## Calculated formation energy, net spin moment per atom and degree of spin polarisation near the Fermi level of crystals of space group Cm

The 11 crystals of space group Cm in the table below were treated with PBE in GPAW 26.7.0, and their calculated formation energy, net spin moment per atom and degree of spin polarisation near the Fermi level are listed.

```
crystal,formation energy (eV/atom),net moment per atom (μB),degree of spin polarisation (%)
Fe3NiB4,-0.327,0.214,23.4
Cd2FeAgTe4,-0.164,0.512,33.6
Co4NiRh,0.022,1.361,52.2
Ga2Co3Sn2,-0.068,0.308,36.5
Fe3NiP4,-0.346,0.180,41.0
Na2MnSnTe4,-0.442,0.444,33.1
NbVWO6,-2.193,0.237,6.8
Co5NiPd,0.049,1.356,72.9
Co2RhRu,0.097,0.779,0.7
Co3NiCu2,0.071,0.925,66.4
Fe3NiC4,0.542,0.718,21.8
```

The largest net spin moment per atom in the table is that of Co4NiRh (1.361 μB), and the smallest is that of Fe3NiP4 (0.180 μB). In general, the formation energy tends to be higher where the net spin moment per atom is larger. The comparison of Co4NiRh with Fe3NiC4 runs counter to this trend. Although Co4NiRh has the larger net spin moment per atom of the two (1.361 μB against 0.718 μB), its formation energy is lower (0.022 eV/atom against 0.542 eV/atom). Na2MnSnTe4 also departs from the trend when compared with Fe3NiB4, as it combines a larger net spin moment per atom (0.444 μB versus 0.214 μB) with a lower formation energy (−0.442 eV/atom versus −0.327 eV/atom).